Using VASP and LDA, I worked out the band gaps of 10 crystals of space group Cm. The results are gathered in the table. The atomic positions and cells had been relaxed with r2SCAN+D3(BJ) before I ran these calculations. Unlike the other values, the mean atomic mass comes straight from the chemical formula. These calculations do not show which of the crystals can be made in practice. Some of them exist only on paper.

```
crystal        mean atomic mass (u)  band gap (eV)
Mo4SeS7                       57.27           0.80
Ga4In2Se3S3                   70.14           0.78
Li3AlGa2Se3S3                 43.36           0.71
GeSn2Se5S                     81.89           0.25
Bi2Te2Se                     150.43           0.17
AlB5AsN5                      18.83           0.00
AlGa2Au3Se3S3                 90.87           0.00
V2W2Te3S5                     84.39           0.00
NbW2S6                        72.55           0.00
NbMoS4                        52.85           0.00
```

Here the mean atomic mass and the band gap appear to go their own ways. Averaging the band gap gives 0.45 eV for the 6 crystals that contain selenium and 0.00 eV for all the others.